### Films with (110) faces that contain sulfur: mean nearest-neighbour distance, ionisation energy and electron affinity

I calculated the mean nearest-neighbour distance, ionisation energy and electron affinity of 18 films with (110) faces that contain sulfur with PBEsol in GPAW, and the table below lists the results.

<table>
<tr><th>crystal</th><th>crystal structure</th><th>film</th><th>mean nearest-neighbour distance (Å)</th><th>ionisation energy (eV)</th><th>electron affinity (eV)</th></tr>
<tr><td>Pb2SeS(110)</td><td>P4/mmm</td><td>9.0 Å</td><td>2.8943</td><td>4.4</td><td>3.796</td></tr>
<tr><td>Pb2TeS(110)</td><td>P4/mmm</td><td>12.6 Å</td><td>2.8817</td><td>4.5</td><td>4.007</td></tr>
<tr><td>CaYAsS(110)</td><td>P4/mmm</td><td>5.7 Å</td><td>2.8046</td><td>4.2</td><td>3.473</td></tr>
<tr><td>Pb3SeS2(110)</td><td>I4/mmm</td><td>12.0 Å</td><td>2.7597</td><td>4.4</td><td>3.420</td></tr>
<tr><td>PbSnS2(110)</td><td>P4/mmm</td><td>11.8 Å</td><td>2.6283</td><td>4.2</td><td>3.295</td></tr>
<tr><td>KInS2(110)</td><td>I-42d</td><td>7.6 Å</td><td>2.5588</td><td>5.0</td><td>2.921</td></tr>
<tr><td>Sn2SeS3(110)</td><td>Imm2</td><td>5.2 Å</td><td>2.4962</td><td>5.7</td><td>4.677</td></tr>
<tr><td>HgS(110)</td><td>zinc blende</td><td>12.5 Å</td><td>2.4955</td><td>5.5</td><td>5.106</td></tr>
<tr><td>CdS(110)</td><td>zinc blende</td><td>10.4 Å</td><td>2.4769</td><td>5.9</td><td>4.407</td></tr>
<tr><td>Ti3Sn3Te2S10(110)</td><td>–</td><td>8 Å, Te at the surface</td><td>2.4219</td><td>5.6</td><td>5.490</td></tr>
<tr><td>HfSnS4(110)</td><td>Imma</td><td>5.1 Å</td><td>2.4020</td><td>6.0</td><td>4.909</td></tr>
<tr><td>TiSnS4(110)</td><td>Imma</td><td>10.0 Å</td><td>2.3759</td><td>6.2</td><td>5.359</td></tr>
<tr><td>Zn5Te2S3(110)</td><td>–</td><td>10 Å, Te at the surface</td><td>2.3237</td><td>4.6</td><td>3.366</td></tr>
<tr><td>ZnS(110)</td><td>zinc blende</td><td>13.3 Å</td><td>2.2870</td><td>6.0</td><td>3.723</td></tr>
<tr><td>ZnCu2GeSe2S2(110)</td><td>Pmn2_1</td><td>10.0 Å</td><td>2.2670</td><td>5.0</td><td>3.980</td></tr>
<tr><td>LaSO(110)</td><td>Cmce</td><td>10.7 Å</td><td>2.2147</td><td>3.5</td><td>1.827</td></tr>
<tr><td>SiS2(110)</td><td>I-42d</td><td>11.4 Å</td><td>2.0972</td><td>6.7</td><td>4.344</td></tr>
<tr><td>Cu4SO(110)</td><td>P-43m</td><td>6.4 Å</td><td>1.9353</td><td>5.3</td><td>4.692</td></tr>
</table>

Ti3Sn3Te2S10(110) has the largest electron affinity in the table (5.490 eV), and LaSO(110) has the smallest electron affinity (1.827 eV). I see a tendency for the electron affinity to be larger where the ionisation energy is higher.

One exception is SiS2(110): its ionisation energy is higher than that of Ti3Sn3Te2S10(110) (6.7 eV against 5.6 eV), yet its electron affinity is smaller (4.344 eV against 5.490 eV). Averaged over the 5 crystals that contain tin, the electron affinity is 4.746 eV. For the rest it is 3.774 eV.